# Computed maximum gap near the Fermi level, maximum shift of a host atom and defect formation energy for point defects in crystals that contain hydrogen

Listed below are the maximum gap near the Fermi level, maximum shift of a host atom and defect formation energy of 11 point defects in crystals that contain hydrogen. All values are calculated, with PBE as the method and GPAW as the program.

| crystal | crystal structure | defect | max. gap near the Fermi level (eV) | max. shift of a host atom (Å) | defect formation energy (eV) |
|---|---|---|---|---|---|
| LiH | rock salt | Li vacancy, cell of 53 atoms | 3.088 | 0.126 | 3.107 |
| AlH3S3 | P2_12_12_1 | S vacancy (site 1 of 3), cell of 27 atoms | 2.817 | 1.586 | 1.419 |
| LiMgH3 | R3c | Li-on-Mg antisite, cell of 70 atoms | 3.914 | 0.121 | 2.269 |
| RbKH2 | R-3m | H interstitial, cell of 29 atoms | 2.255 | 1.141 | 1.225 |
| AlGaH6 | Imma | H vacancy (next to 2 Ga), cell of 31 atoms | 0.248 | 0.070 | 0.582 |
| CsH | CsCl type | H vacancy, cell of 31 atoms | 1.798 | 0.059 | 0.804 |
| AlH3 | Fd-3m | Al vacancy, cell of 63 atoms | 2.050 | 0.370 | 7.427 |
| CaGaGeH | P3m1 | H interstitial, cell of 37 atoms | 0.324 | 0.154 | 1.098 |
| CaCdH4O4 | – | H vacancy (site 2 of 2), sheet, cell of 19 atoms | 2.356 | 0.165 | 2.929 |
| CsHF2 | I4/mcm | H vacancy, cell of 31 atoms | 4.657 | 0.143 | 3.671 |
| BaSrH4 | P4/mmm | H vacancy, cell of 23 atoms | 1.040 | 0.327 | 0.757 |

At the upper end of the range, the H vacancy in CsHF2 reaches a maximum gap near the Fermi level of 4.657 eV. At the lower end stands the H vacancy in AlGaH6, with 0.248 eV. A higher defect formation energy is, for the most part, accompanied by a larger maximum gap near the Fermi level. This does not hold for the Al vacancy in AlH3 and the Li-on-Mg antisite in LiMgH3. The defect formation energy is 7.427 eV for the Al vacancy in AlH3 and 2.269 eV for the Li-on-Mg antisite in LiMgH3, while the maximum gap near the Fermi level is 2.050 eV and 3.914 eV, so the maximum gap near the Fermi level of the Al vacancy in AlH3 is smaller. The defect energies are stated for neutral defects, with atoms exchanged with the pure elements.